Calculated effective electron mass and minimum direct gap for crystals of space group F-43m

We have now calculated the effective electron mass and minimum direct gap for 7 crystals of space group F-43m, using mBJ in VASP, and the results are collected in the table. For the geometry, we relied on structures relaxed earlier with PBE. The mean atomic mass needs no calculation, since the formula fixes it.

| crystal | electron mass (mₑ) | mean atomic mass (u) | minimum direct gap (eV) |
|---|---|---|---|
| RbClO4 | 1.1 | 30.82 | 8.96 |
| KNaNbSbO6 | 0.3 | 37.27 | 3.11 |
| SiCO4 | 0.6 | 17.35 | 7.64 |
| K2MgSnO4 | 0.6 | 35.65 | 4.29 |
| K2MgPbO4 | 0.6 | 46.71 | 3.14 |
| ZnAl4CdO8 | 0.4 | 29.55 | 4.91 |
| Al5AgSe8 | 0.2 | 62.47 | 1.00 |

None of the other crystals reaches the effective electron mass of RbClO4, which is 1.1 mₑ, and none goes below that of Al5AgSe8, which is 0.2 mₑ. As a rough rule here, the larger the minimum direct gap, the larger the effective electron mass. The trend does not hold for ZnAl4CdO8 compared with K2MgPbO4. With 4.91 eV against 3.14 eV, ZnAl4CdO8 has the larger minimum direct gap, but its effective electron mass of 0.4 mₑ is smaller than that of K2MgPbO4, which is 0.6 mₑ.

Whether all of these crystals can be made is not something these calculations tell us, and some are known only on paper.